**Effective hole mass, volume per atom and bulk modulus of crystals with the half-Heusler structure**

For 8 crystals with the half-Heusler structure, the table gives the effective hole mass, volume per atom and bulk modulus that PBEsol calculations in VASP yield.

```
crystal  hole mass (mₑ)  volume per atom (Å³)  bulk modulus (GPa)
TiFeTe             1.14                16.318                 162
TaFeSb             0.93                17.015                 193
ZrRhAs             0.37                18.316                 164
TiRuTe             0.61                18.570                 163
ZrIrSb             0.36                20.759                 165
HfRhBi             0.21                21.188                 141
YPtSb              0.10                23.188                 110
CsRbO              2.33                27.307                  26
```

Of all entries, TaFeSb has the highest bulk modulus, at 193 GPa, and CsRbO the lowest bulk modulus, at 26 GPa. The bulk modulus and the volume per atom tend to move in opposite directions: a higher bulk modulus usually comes with a smaller volume per atom. ZrIrSb runs against this tendency: its bulk modulus is higher than that of TiFeTe (165 GPa against 162 GPa), yet its volume per atom is larger (20.759 Å³ against 16.318 Å³). With 162 GPa and 165 GPa, TiFeTe and ZrIrSb almost match in bulk modulus, yet they reach a volume per atom of 16.318 Å³ and 20.759 Å³.